# The maximum gap near the Fermi level, change in volume per atom and distance to the site's neighbours of point defects in crystals that contain platinum

Listed below are the maximum gap near the Fermi level, change in volume per atom and distance to the site's neighbours of 12 point defects in crystals that contain platinum, as calculated in the unnamed plane-wave code with PBEsol.

| crystal | crystal structure | defect | max. gap near the Fermi level (eV) | change in volume (%) | mean distance to neighbours (Å) |
|---|---|---|---|---|---|
| Ca2PtO4 | Pbam | S-doped, cell of 28 atoms | 0.829 | 4.2 | 2.2602 |
| K2PtC2 | P-3m1 | P-doped, cell of 30 atoms | 0.614 | 3.9 | 1.5939 |
| PtS | P4_2/mmc | 12.5% As, −0.75% biaxial strain in the (001) plane | 0.202 | 1.7 | 2.3524 |
| CdPtF6 | R-3 | In-doped, cell of 32 atoms | 1.228 | 1.5 | 2.1159 |
| ScPtSb | half-Heusler | Ca-doped, cell of 48 atoms | 0.671 | 0.7 | 2.8568 |
| HfTi2Pt4Sb4 | I-42m | Zr-doped, cell of 44 atoms | 0.842 | 0.7 | 2.6961 |
| YPtSb | half-Heusler | Ag-doped, cell of 48 atoms | 0.349 | 0.6 | 2.8730 |
| Ba4Ti2PtO10 | Cmce | K-doped, cell of 34 atoms | 2.091 | 0.5 | 2.8959 |
| Nb2FePtSn2 | I-42d | Tl-doped, cell of 24 atoms | 0.438 | 0.4 | 2.8929 |
| ThPtSn | half-Heusler | La-doped, cell of 24 atoms | 0.667 | 0.2 | 2.9897 |
| Ti2Pt2SiGe | P-4m2 | Ir-doped, cell of 24 atoms | 0.822 | 0.0 | 2.5217 |
| Pt2Bi2O7 | Fd-3m | As-doped, cell of 44 atoms | 0.620 | −0.8 | 2.4411 |

Among these crystals, the maximum gap near the Fermi level is largest for K-doped Ba4Ti2PtO10 (2.091 eV) and smallest for PtS with 12.5% As (0.202 eV). There is no evident relation in this table between the change in volume per atom of a crystal and its maximum gap near the Fermi level.